## Results for crystals of four elements: band gaps

Below are 19 crystals of four elements with their band gaps. The values come from calculations with HSE06@PBE, run in GPAW. All calculations start from structures relaxed with PBE. The mean atomic mass is not a calculated result. It follows from the formula.

| crystal | structure | mean atomic mass (u) | band gap (eV) |
|---|---|---|---|
| LaTaN2F2 | Cmc2_1 | 64.3 | 3.811 |
| Zn3CdTe2S2 | P-4m2 | 78.5 | 1.583 |
| KLi2AuO2 | I4mm | 47.0 | 4.137 |
| Cs2Na2PBr | P4mm | 70.4 | 1.038 |
| NaLiICl | R3m | 48.1 | 4.176 |
| Ba2TaBiO6 | C2/m | 76.1 | 3.694 |
| ZnCdGe2O4 | Pm | 48.4 | 1.603 |
| CaCdI2F2 | R-3m | 74.0 | 3.880 |
| Mg2Cd2TeSe3 | Pmm2 | 79.7 | 1.727 |
| GaBSbP | R3m | 58.3 | 1.268 |
| Rb2Au2I3Cl3 | Fmm2 | 105.2 | 0.925 |
| HfAl2GeO6 | P4/mmm | 40.1 | 3.543 |
| HfGeSn2As4 | Cm | 98.5 | 0.722 |
| Rb2Ge2I3Cl3 | Pmmm | 80.3 | 0.822 |
| BaLiPdH3 | P6_3/mmc | 42.3 | 2.290 |
| Na4CaTe2Cl2 | I4/mmm | 50.9 | 1.799 |
| CsSnPbBr5 | Fmmm | 107.3 | 3.356 |
| Li2BiAsCl12 | P-1 | 45.2 | 1.415 |
| CaPbB4C4 | I422 | 33.9 | 0.748 |

Sorting these crystals by band gap gives no clear order in mean atomic mass.